Band gaps in a set of crystals that contain strontium

For 13 crystals that contain strontium, the band gaps were calculated with SCAN using GPAW. The results are collected in the following table. The underlying structures are those obtained from an earlier relaxation with r2SCAN. The mean atomic mass in the table is not a calculated result but follows directly from the chemical formula.

```
crystal            band gap (eV)  mean atomic mass (u)
BaSr3O4 (Pm-3m)            2.901                 58.02
Sr2NbAlO6 (Fm-3m)          3.563                 39.11
SrRu2O6 (P-31m)            0.000                 42.86
SrHg2As2 (P-3m1)           0.000                127.73
SrSnP (P4/nmm)             0.000                 79.10
BaSrHfTiO6 (Pmm2)          2.958                 54.73
Sr2InPd2 (C2/c)            0.000                100.58
Sr2ZrSnO6 (Fm-3m)          4.942                 48.12
BaSrO2 (P4/mmm)            2.578                 64.24
SrO (rock salt)            3.805                 51.81
Sr2ZrHfO6 (Fm-3m)          4.093                 54.09
SrBi2O6 (P-31m)            1.777                 66.84
SrCaInPd2 (Cc)             0.000                 91.07
```

Taken as a group, the 9 crystals that contain oxygen have a mean band gap of 2.957 eV, against 0.000 eV for the rest of the table. The mean atomic mass and the band gap show a broad tendency to run in opposite directions. Crystals with a higher mean atomic mass mostly have a smaller band gap. Against this tendency, BaSr3O4 has a higher mean atomic mass than SrRu2O6 (58.02 u and 42.86 u) but a larger band gap (2.901 eV and 0.000 eV). Not all of these crystals need exist in practice. Calculations of this kind cannot show whether they can be made, and some exist only on paper.